Calculated values of the effective hole mass and density are given below for 10 crystals of space group Cm. They were obtained with PW91, using SIESTA 5.4.2.

```
crystal        hole mass (mₑ)  density (g/cm³)
ScAl3O6                  4.28              3.5
Al3GaO6                  3.51              4.1
ScIn3O6                  2.46              6.0
Rb2K2Se3S3               2.19              3.0
Mg6ZnCdO8                1.11              3.6
CdSn3O4                  0.68              6.3
Al4As3P                  0.26              3.3
ZnBe2Cd4HgSe8            0.24              5.5
Al2GaInAsP3              0.21              3.6
Cd4Te3Se                 0.15              5.5
```

The largest effective hole mass in the table is found for ScAl3O6 (4.28 mₑ), and the smallest effective hole mass for Cd4Te3Se (0.15 mₑ). No clear relation between the effective hole mass and the density can be discerned in this table. The 5 crystals that contain oxygen have a mean effective hole mass of 2.41 mₑ, while the mean for the remaining crystals is 0.61 mₑ.